# Outward shift of the neighbours and maximum shift of a host atom of point defects in crystals that contain sulfur

The outward shift of the neighbours and maximum shift of a host atom reported here for 10 point defects in crystals that contain sulfur are calculated values. I obtained them with Stillinger-Weber, as implemented in LAMMPS 22 Jul 2025, and list them in the table.

```
crystal      crystal structure                                               defect  mean outward shift of neighbours (Å)  max. shift of a host atom (Å)
Zn6SeS5                   P3m1           Zn vacancy (site 4 of 6), cell of 35 atoms                                 -0.33                           0.33
Zn6CdHgS8                 P3m1            S vacancy (site 1 of 8), cell of 47 atoms                                 -0.30                           0.32
Zn2SeS                   P-4m2                         Zn vacancy, cell of 31 atoms                                 -0.11                           0.31
Cd2TeS                   P-4m2                   S-on-Te antisite, cell of 32 atoms                                 -0.18                           0.18
Cd5Se2S3                   R3m           Cd vacancy (site 2 of 5), cell of 29 atoms                                  0.03                           0.04
Cd2SeS                    P3m1  Cd vacancy (next to 1 S and 3 Se), cell of 31 atoms                                 -0.03                           0.04
Cd4Hg2Se3S3                 Cm           Cd vacancy (site 4 of 4), cell of 23 atoms                                 -0.02                           0.04
Zn2Cd3Se2S3                R3m           S vacancy (next to 4 Cd), cell of 29 atoms                                 -0.03                           0.04
Cd4Se3S                  P-43m                         Se vacancy, cell of 31 atoms                                 -0.01                           0.03
Cd4HgS5                    R3m    Hg-on-Cd antisite (site 4 of 4), cell of 30 atoms                                  0.01                           0.01
```

Crystals with a larger maximum shift of a host atom tend to have a smaller outward shift of the neighbours, although the trend is not strict. The trend breaks down for the Cd vacancy in Cd5Se2S3 relative to the Se vacancy in Cd4Se3S. Its maximum shift of a host atom is larger, at 0.04 Å against 0.03 Å, but its outward shift of the neighbours is larger, at 0.03 Å against -0.01 Å. The maximum shift of a host atom ranges from 0.01 Å for the Hg-on-Cd antisite in Cd4HgS5 to 0.33 Å for the Zn vacancy in Zn6SeS5. I find a mean maximum shift of a host atom of 0.25 Å for the 4 crystals that contain zinc, and of 0.06 Å for the rest.